## Crystals of space group C2/m and their computed minimum direct gaps

Here we have 9 crystals of space group C2/m. Their minimum direct gaps were computed with LDA, using Quantum ESPRESSO 7.5. For the structures, we relied on a prior relaxation with PBE. The formula alone gives the mean atomic mass, so that column does not depend on the calculations.

```
crystal    minimum direct gap (eV)  mean atomic mass (u)
Hf3SiO8                      2.600                    58
ScAlN2                       1.123                    25
YSc2Al3N6                    0.734                    29
Al2O3                        4.646                    20
YAl5N6                       1.776                    26
ScAlO3                       3.963                    24
ScInO3                       2.684                    42
In2Si2O7                     2.567                    36
TiGe3O8                      1.786                    33
```

Sorting the table by mean atomic mass does not bring the minimum direct gap into any clear order. For the minimum direct gap, the extremes are Al2O3 (4.646 eV) and YSc2Al3N6 (0.734 eV).